### Maximum gap near the Fermi level and defect formation energy of copper interstitials

For each of 11 copper interstitials, the workflow calculated the maximum gap near the Fermi level and defect formation energy with PBEsol, using Quantum ESPRESSO. The results are collected in the following table.

```json
[
  {"crystal": "Cd2AsP3", "crystal structure": "C2", "defect": "Cu interstitial, cell of 25 atoms", "max. gap near the Fermi level (eV)": 0.31, "defect formation energy (eV)": 0.940},
  {"crystal": "LiYS2", "crystal structure": "R-3m", "defect": "Cu interstitial, cell of 29 atoms", "max. gap near the Fermi level (eV)": 1.56, "defect formation energy (eV)": 1.304},
  {"crystal": "Si5Ge", "crystal structure": "I-4m2", "defect": "Cu interstitial, cell of 31 atoms", "max. gap near the Fermi level (eV)": 0.21, "defect formation energy (eV)": 1.334},
  {"crystal": "Ba3In2SeO5", "crystal structure": "P4/mmm", "defect": "Cu interstitial, cell of 34 atoms", "max. gap near the Fermi level (eV)": 0.59, "defect formation energy (eV)": 1.958},
  {"crystal": "CuScO2", "crystal structure": "R-3m", "defect": "Cu interstitial, cell of 29 atoms", "max. gap near the Fermi level (eV)": 1.71, "defect formation energy (eV)": 2.988},
  {"crystal": "Ge3N4", "crystal structure": "P31c", "defect": "Cu interstitial, cell of 29 atoms", "max. gap near the Fermi level (eV)": 1.24, "defect formation energy (eV)": 3.125},
  {"crystal": "InAlN2", "crystal structure": "I-42d", "defect": "Cu interstitial, cell of 33 atoms", "max. gap near the Fermi level (eV)": 0.64, "defect formation energy (eV)": 3.836},
  {"crystal": "Si2GeN4", "crystal structure": "P2_1/m", "defect": "Cu interstitial, cell of 29 atoms", "max. gap near the Fermi level (eV)": 1.86, "defect formation energy (eV)": 3.853},
  {"crystal": "Mg3ZnO4", "crystal structure": "Pmm2", "defect": "Cu interstitial, +0.75% biaxial strain in the (010) plane, cell of 33 atoms", "max. gap near the Fermi level (eV)": 1.22, "defect formation energy (eV)": 4.299},
  {"crystal": "MgO", "crystal structure": "wurtzite", "defect": "Cu interstitial, cell of 37 atoms", "max. gap near the Fermi level (eV)": 2.13, "defect formation energy (eV)": 5.260},
  {"crystal": "SiC", "crystal structure": "P6_3mc", "defect": "Cu interstitial, cell of 33 atoms", "max. gap near the Fermi level (eV)": 1.96, "defect formation energy (eV)": 5.742}
]
```

The two properties tend to move together: where the defect formation energy is higher, the maximum gap near the Fermi level is usually larger too. One exception is the Cu interstitial in InAlN2 compared with the Cu interstitial in LiYS2. Although the defect formation energy of the Cu interstitial in InAlN2 is higher, at 3.836 eV against 1.304 eV, its maximum gap near the Fermi level of 0.64 eV is smaller than the 1.56 eV of the Cu interstitial in LiYS2. Another case that does not follow the tendency involves the Cu interstitial in Mg3ZnO4 and the Cu interstitial in CuScO2. The defect formation energy of the Cu interstitial in Mg3ZnO4 is higher (4.299 eV against 2.988 eV), but its maximum gap near the Fermi level of 1.22 eV is smaller than that of the Cu interstitial in CuScO2, which is 1.71 eV. The crystals the Cu interstitial in InAlN2 and the Cu interstitial in Si2GeN4 have nearly the same defect formation energy (3.836 eV and 3.853 eV) but clearly different values of maximum gap near the Fermi level, 0.64 eV and 1.86 eV respectively. Looking at the maximum gap near the Fermi level column, the Cu interstitial in MgO stands at the top with 2.13 eV, whereas the Cu interstitial in Si5Ge, at 0.21 eV, has the smallest maximum gap near the Fermi level of the table. The defects are neutral, and their energies refer to atoms exchanged with the pure elements.